Computed values for crystals that contain gallium: Young's modulus, band gap and longitudinal speed of sound

The table covers 9 crystals that contain gallium. Its columns give the Young's modulus, band gap and longitudinal speed of sound, as calculated with r2SCAN in the unnamed code.

```
crystal	structure	Young's modulus (GPa)	band gap (eV)	longitudinal speed of sound (km/s)
GdGa3O6	R3	195.8	3.47	6.3
Al4GaInN6	Cm	276.4	2.80	8.6
Ga3AlN4	R-3m	425.4	1.94	8.5
Al2Ga2As3P	Fmm2	119.7	1.61	5.8
Ga3As2P	P3m1	125.2	1.30	5.4
Sc2GaN3	P-6m2	199.4	1.22	7.9
Ga4In2As3P3	P1	109.7	1.08	5.2
AlGa3Co4	Im-3m	252.4	0.00	6.2
ZnGaAu	half-Heusler	31.0	0.00	3.3
```

- The longitudinal speed of sound is almost equal for GdGa3O6 (6.3 km/s) and AlGa3Co4 (6.2 km/s). The band gap is not: 3.47 eV against 0.00 eV.
- Most crystals with a higher longitudinal speed of sound also show a larger band gap.
- Ga3AlN4 goes against this tendency when set beside GdGa3O6. Its longitudinal speed of sound is higher (8.5 km/s against 6.3 km/s). Its band gap is smaller (1.94 eV against 3.47 eV).
- The comparison of Sc2GaN3 with Al2Ga2As3P also runs against the tendency. The longitudinal speed of sound of Sc2GaN3 is 7.9 km/s, and that of Al2Ga2As3P is 5.8 km/s. The band gap of Sc2GaN3, however, is smaller, at 1.22 eV compared with 1.61 eV.